Drude plasma energy, product of resistivity and mean free path, density and bulk modulus across crystals that contain vanadium

For 11 crystals that contain vanadium, the Drude plasma energy, product of resistivity and mean free path, density and bulk modulus were calculated with PBE, using VASP. The results are collected in the table that follows.

| crystal | structure | Drude plasma energy (eV) | resistivity × mean free path (×10⁻¹⁶ Ω m²) | density (g/cm³) | bulk modulus (GPa) |
|---|---|---|---|---|---|
| V3S2 | R32 | 2.4 | 14.02 | 5.013 | 149.1 |
| TiVC | R3m | 4.1 | 9.14 | 5.072 | 169.5 |
| VB2 | P6/mmm | 6.0 | 7.23 | 5.117 | 284.5 |
| VC | rock salt | 6.1 | 6.44 | 5.818 | 306.6 |
| ZrVC2 | P4/mmm | 4.5 | 10.55 | 6.193 | 241.3 |
| ZrV3 | Fm-3m | 6.1 | 4.99 | 6.489 | 144.3 |
| NbV3 | Fm-3m | 7.3 | 3.87 | 6.958 | 176.8 |
| VMn | CsCl type | 4.7 | 13.44 | 7.421 | 243.2 |
| Nb3V | Fm-3m | 7.9 | 4.26 | 8.048 | 170.4 |
| TaVB4 | Immm | 5.9 | 7.70 | 8.825 | 291.5 |
| VPd3 | Cu3Au type | 4.1 | 8.92 | 10.388 | 179.8 |

No consistent connection between density and bulk modulus can be read from these values. TiVC and VB2 have nearly the same density, 5.072 g/cm³ and 5.117 g/cm³, but clearly different bulk moduli: 169.5 GPa and 284.5 GPa. The highest bulk modulus in the table belongs to VC (306.6 GPa), the lowest to ZrV3 (144.3 GPa).